Calculated longitudinal speed of sound, elastic constant C11 and bulk modulus for crystals of space group I4/mmm

This table covers longitudinal speed of sound, elastic constant C11 and bulk modulus for 10 crystals of space group I4/mmm. The numbers come from calculations. They were run in the unnamed plane-wave code with PBEsol.

| crystal | longitudinal speed of sound (km/s) | C11 (GPa) | bulk modulus (GPa) |
|---|---|---|---|
| BaCu2S2 | 4.563 | 147.67 | 77.6 |
| AlCd2Cu5 | 4.613 | 205.56 | 125.2 |
| ThAl8Fe4 | 6.667 | 297.93 | 136.8 |
| NbAl5Ni2 | 7.174 | 265.61 | 145.5 |
| ThNi2Si2 | 5.589 | 275.00 | 164.7 |
| Ta3Nb2 | 4.460 | 282.77 | 197.2 |
| Nb8Ru | 5.513 | 308.28 | 201.1 |
| Ta8Pt | 4.350 | 326.62 | 222.2 |
| FeCo8 | 6.449 | 411.75 | 238.8 |
| Nb2MoCN2 | 7.835 | 553.11 | 317.9 |

Compare the bulk modulus with the elastic constant C11. Crystals with a higher bulk modulus mostly have a higher elastic constant C11 too. This is a tendency, not a rule. Not every pair fits. ThNi2Si2 has the higher bulk modulus, 164.7 GPa compared with 136.8 GPa for ThAl8Fe4. Its elastic constant C11, 275.00 GPa, is lower than the 297.93 GPa of ThAl8Fe4.